**Crystals of two elements: calculated density, mean nearest-neighbour distance and formation energy**

This table collects calculated density, mean nearest-neighbour distance and formation energy for 13 crystals of two elements, obtained with rSCAN in GPAW 26.7.0. The mean atomic mass is given by the composition and needs no calculation.

| crystal | structure | mean atomic mass (u) | density (g/cm³) | mean nearest-neighbour distance (Å) | formation energy (eV/atom) |
|---|---|---|---|---|---|
| VRe | CsCl type | 119 | 14.249 | 2.6183 | -0.4133 |
| In2Rh | antifluorite | 111 | 8.739 | 2.7378 | -0.4025 |
| CdSe | NiAs type | 96 | 6.848 | 2.8523 | -0.6062 |
| YGa6 | Pm-3m | 72 | 4.161 | 2.5706 | 0.4322 |
| ReB2 | P6_3/mmc | 69 | 12.709 | 1.9534 | -0.4567 |
| NbP | WC type | 62 | 6.454 | 2.5398 | -1.1298 |
| Li2La | P6/mmm | 51 | 3.108 | 3.1568 | 0.0992 |
| MoSi2 | I4/mmm | 51 | 6.277 | 2.5879 | -0.4546 |
| GaP | WC type | 50 | 4.796 | 2.5947 | 0.1148 |
| FeSi | CsCl type | 42 | 6.779 | 2.3725 | -0.2105 |
| NaCl | rock salt | 29 | 2.218 | 2.7968 | -2.0813 |
| TiO2 | P3_121 | 27 | 2.248 | 1.8078 | -3.1760 |
| YC6 | Pm-3m | 23 | 4.103 | 1.5298 | 2.0890 |

Most crystals with a higher mean atomic mass also show a higher density. An exception appears when YGa6 is compared with FeSi. With a mean atomic mass of 72 u against 42 u, YGa6 has the higher mean atomic mass, while its density (4.161 g/cm³) is lower than that of FeSi (6.779 g/cm³).

One might expect YGa6 to be denser, because its atoms are heavier. They also take up more room, however. The volume per atom is 28.92 Å³ for YGa6 and 10.28 Å³ for FeSi. With density given by mass over volume per atom, this makes YGa6 the less dense of the two. The tendency likewise fails for CdSe and ReB2. With 96 u, CdSe exceeds ReB2 (69 u) in mean atomic mass, yet the density of CdSe (6.848 g/cm³) is lower than that of ReB2 (12.709 g/cm³). CdSe and ReB2 differ in both mean atomic mass and volume per atom. CdSe has the heavier atoms. Its volume per atom, 23.20 Å³ against 9.05 Å³, is also larger. The volume difference is the larger effect, so CdSe is the less dense crystal. The highest density in the table belongs to VRe, at 14.249 g/cm³, and the lowest to NaCl, at 2.218 g/cm³.